The following values of distance to the site's neighbours and change in volume per atom were obtained by calculation for 12 point defects in crystals that contain antimony. All calculations used PET-MAD-S 1.6+D3(BJ) as implemented in UPET.

| crystal | crystal structure | defect | mean distance to neighbours (Å) | change in volume (%) |
|---|---|---|---|---|
| Sb2Te3 | R-3m | 16.7% As | 2.919 | −7.576 |
| Sb4Te3Se3 | P-1 | P-doped, cell of 30 atoms | 2.630 | −1.107 |
| Sb4Se3S3 | Pm | 16.7% As | 2.680 | −0.257 |
| AlGaSbAs | P3m1 | Te-doped, −2% biaxial strain in the (0001) plane, cell of 36 atoms | 2.664 | 0.071 |
| Sb4Te5Se | R3m | 20% As | 2.771 | −6.924 |
| SbI3 | R-3 | Zn-doped, cell of 32 atoms | 2.847 | −1.598 |
| Al3Sb2As | P3m1 | 12.5% Ge | 2.430 | −1.779 |
| Sc2Ni2BiSb | R3m | Co-doped, cell of 24 atoms | 2.595 | −0.177 |
| In5SbAs4 | Cm | 20% Pb | 2.763 | 4.056 |
| BiSbTe2Se | R3m | 25% As | 2.983 | −1.280 |
| Bi3SbTe6 | R3m | 16.7% As | 2.862 | −6.493 |
| Sb2S3 | R-3m | 7.14% Pb, −0.5% biaxial strain in the (0001) plane | 2.944 | 1.126 |

The largest distance to the site's neighbours in the table is that of BiSbTe2Se with 25% As, at 2.983 Å, and the smallest is that of Al3Sb2As with 12.5% Ge, at 2.430 Å. A plot of the change in volume per atom against the distance to the site's neighbours for these crystals would show no clear trend.